### Films that contain zinc: calculated surface energy and minimum direct gap

We calculated the surface energy and minimum direct gap of 19 films that contain zinc with LDA as implemented in CP2K 2026.2, and the table that follows reports the values obtained.

| crystal | crystal structure | film | surface energy (J/m²) | minimum direct gap (eV) |
|---|---|---|---|---|
| ZnSe(10-10) | wurtzite | 3.4 Å | 0.408 | 2.36 |
| MgZnO2(110) | P4/mmm | 6.4 Å | 1.048 | 2.68 |
| Zn5TeS4(100) | I-4m2 | 3.9 Å | 0.482 | 1.79 |
| Zn2TeSe(11-20) | P3m1 | 6.2 Å | 0.398 | 2.20 |
| ZnS(10-10) | P6_3mc | 7.7 Å | 1.024 | 0.90 |
| MgZn2CdO4(11-20) | P3m1 | 4.9 Å | 1.220 | 1.57 |
| Zn3Hg2SeS4(010) | Imm2 | 4.0 Å | 0.412 | 1.55 |
| Zn2SeS(11-20) | R3m | 5.8 Å | 0.604 | 2.19 |
| ZnCdTe2(11-20) | P3m1 | 6.6 Å | 0.328 | 2.08 |
| ZnTe(110) | zinc blende | 17.1 Å | 0.420 | 1.69 |
| MgZnSeS(11-20) | P3m1 | 6.1 Å | 0.523 | 2.61 |
| ZnHgSe2(11-20) | R3m | 10.4 Å | 0.346 | 0.88 |
| ZnO(110) | zinc blende | 6.4 Å | 1.222 | 1.37 |
| CdZnS2(11-20) | R3m | 5.9 Å | 0.542 | 2.12 |
| Mg3Zn2O5(010) | Immm | 6.4 Å | 1.106 | 2.35 |
| HgZnTe2(11-20) | R3m | 4.4 Å | 0.261 | 1.92 |
| ZnBi(010) | Pbca | 7.9 Å | 0.248 | 0.54 |
| Ca2ZnN2(100) | I4/mmm | 3.6 Å | 1.103 | 0.60 |
| ZnCdSe2(010) | Pmc2_1 | 14.4 Å | 0.431 | 1.20 |

The calculated surface energy reaches its largest value for ZnO(110), namely 1.222 J/m², and its smallest for ZnBi(010), namely 0.248 J/m². Comparing the surface energy with the minimum direct gap, we find no consistent pattern in these data. A close match in surface energy between Mg3Zn2O5(010) and Ca2ZnN2(100), 1.106 J/m² compared with 1.103 J/m², does not carry over to the minimum direct gap, which is 2.35 eV for the former and 0.60 eV for the latter. The mean surface energy amounts to 1.149 J/m² among the 4 crystals that contain oxygen and to 0.502 J/m² among the remaining ones.